### A table of Fermi velocity and density of states near the Fermi level for crystals of space group P6/mmm

Here we look at 8 crystals of space group P6/mmm. Their Fermi velocity and density of states near the Fermi level, given in the table, come from calculations with PBE carried out in Elk. The calculations were done on structures relaxed beforehand with a separate method, PBEsol. Note that the column for the mean atomic mass comes from the formula alone and not from the calculations.

```
crystal  mean atomic mass (u)  mean Fermi velocity (×10⁵ m/s)  DOS within 0.2 eV of the Fermi level (states/eV per atom)
KAu2                   144.35                          10.127                                                       0.21
Nb                      92.91                           4.657                                                       0.92
BaGa2                   92.26                           3.160                                                       0.67
TaB2                    67.52                           8.828                                                       0.33
Ti                      47.87                           2.347                                                       0.95
NbB2                    38.18                           8.330                                                       0.33
CaSi2                   32.08                           6.583                                                       0.51
VB2                     24.19                           5.002                                                       0.39
```

Broadly speaking, the crystals with a higher Fermi velocity are those with a lower density of states near the Fermi level, though the link is a tendency rather than a rule. A case that runs against it is Nb, whose Fermi velocity of 4.657 ×10⁵ m/s exceeds the 3.160 ×10⁵ m/s of BaGa2, while its density of states near the Fermi level of 0.92 states/eV per atom is higher than the value for BaGa2, 0.67 states/eV per atom. The density of states near the Fermi level ranges from 0.21 states/eV per atom for KAu2 up to 0.95 states/eV per atom for Ti. For the 3 crystals that contain boron, the density of states near the Fermi level averages 0.35 states/eV per atom, whereas the remaining crystals have a mean of 0.65 states/eV per atom.